The following table holds 11 crystals of space group Amm2. For each of them the transverse speed of sound, Poisson's ratio, mean nearest-neighbour distance and Young's modulus were calculated with PET-OMAD-S, and the program used was UPET.

```
crystal	transverse speed of sound (km/s)	Poisson's ratio	mean nearest-neighbour distance (Å)	Young's modulus (GPa)
Ca2CdSb	2.19	0.26	3.088	55
BaHfPt2	1.12	0.40	2.792	41
W2SiGe3	3.53	0.20	2.647	349
ZnCd3TeSe2S	1.75	0.35	2.553	45
Ti2TaPd3Ge3	2.52	0.34	2.539	167
Mg4TeSe2S	1.92	0.38	2.538	32
Ti3Ta3Si4	3.58	0.23	2.495	278
Cu8SbAs3	1.86	0.38	2.471	79
YSc2In2N5	4.17	0.24	2.263	276
Nb6BC3	4.09	0.27	2.251	357
YSc3In2N6	4.33	0.24	2.232	283
```

The Young's modulus ranges from 32 GPa for Mg4TeSe2S up to 357 GPa for Nb6BC3. On the whole, the Young's modulus is higher where the transverse speed of sound is higher, although this is a tendency and not a strict rule. YSc2In2N5 and W2SiGe3 go against the tendency. Although the transverse speed of sound of YSc2In2N5 is higher (4.17 km/s versus 3.53 km/s), its Young's modulus is lower than that of W2SiGe3 (276 GPa versus 349 GPa). Likewise, Mg4TeSe2S has a higher transverse speed of sound than ZnCd3TeSe2S (1.92 km/s and 1.75 km/s), while its Young's modulus is lower: 32 GPa for Mg4TeSe2S and 45 GPa for ZnCd3TeSe2S.